Calculated distance to the site's neighbours and change in volume per atom for point defects in crystals that contain vanadium

PET-OMat-S calculations in UPET 0.3.1 gave the distance to the site's neighbours and change in volume per atom listed here for 10 point defects in crystals that contain vanadium.

| crystal | crystal structure | defect | mean distance to neighbours (Å) | change in volume (%) |
|---|---|---|---|---|
| Ti3VO8 | Pm | N-doped, cell of 24 atoms | 1.8191 | -0.48 |
| V3Si | Pm-3n | 16.7% Cr | 2.7123 | -2.08 |
| VMoN2 | P3m1 | 25% Fe | 2.1620 | 0.88 |
| Zr2VN3 | P-3m1 | 12.5% Sn | 2.2385 | 1.07 |
| V3Al | Pm-3n | Si-doped, cell of 32 atoms | 2.6224 | -0.81 |
| VCuSeS | Pmm2 | 12.5% Cd | 2.6000 | 1.26 |
| V2Mn2O7 | C2/m | 16.7% Ti | 1.8493 | -0.13 |
| GdVO4 | I4_1/amd | 25% W | 1.8701 | 2.35 |
| CaV2O6 | C2/m | 25% Mo | 1.9154 | -0.03 |
| V7Co | Im-3m | Zr-doped, cell of 32 atoms | 2.6659 | 2.03 |

No clear trend connects change in volume per atom with distance to the site's neighbours in this table. Averaged over the 4 crystals that contain oxygen, the distance to the site's neighbours is 1.8635 Å. For the others it is 2.5002 Å. At 2.7123 Å, the distance to the site's neighbours of V3Si with 16.7% Cr is the largest in the table. At 1.8191 Å, that of N-doped Ti3VO8 is the smallest.